The table below lists the Debye temperature, formation energy, mean nearest-neighbour distance and density of 10 crystals that contain sulfur, all calculated with PBE in the unnamed code.

```
crystal     structure  elastic Debye temperature (K)  formation energy (eV/atom)  mean nearest-neighbour distance (Å)  density (g/cm³)
LaHS           P4/nmm                          347.1                      -1.564                                 2.65            5.234
Ca2CdHgS4        P3m1                          170.1                      -1.136                                 2.62            3.750
Zn2CrAl3S8       R-3m                          460.9                      -0.971                                 2.37            3.383
CrAlCdS4         Imma                          366.2                      -0.850                                 2.44            3.846
Zn3CdSeS3        Amm2                          283.6                      -0.717                                 2.41            4.483
ZnCd5SeS5        P3m1                          221.8                      -0.653                                 2.54            4.679
Pb4TeSeS2         R3m                          200.8                      -0.510                                 3.07            7.668
ZnHgTeS         P-4m2                          166.0                      -0.340                                 2.56            6.324
Ge4SeS7           R3m                          332.9                      -0.166                                 2.45            3.979
Sb4Te4SeS          Pm                          128.8                      -0.146                                 2.83            5.581
```

There is a general tendency for the Debye temperature to be lower in crystals whose mean nearest-neighbour distance is larger. Counterexample: LaHS, mean nearest-neighbour distance 2.65 Å, Debye temperature 347.1 K, against ZnCd5SeS5, mean nearest-neighbour distance 2.54 Å, Debye temperature 221.8 K. The mean nearest-neighbour distance is larger for LaHS, the Debye temperature higher. The 3 crystals that contain tellurium have a mean Debye temperature of 165.2 K. The rest average 311.8 K. The table spans Debye temperature values from 128.8 K for Sb4Te4SeS up to 460.9 K for Zn2CrAl3S8.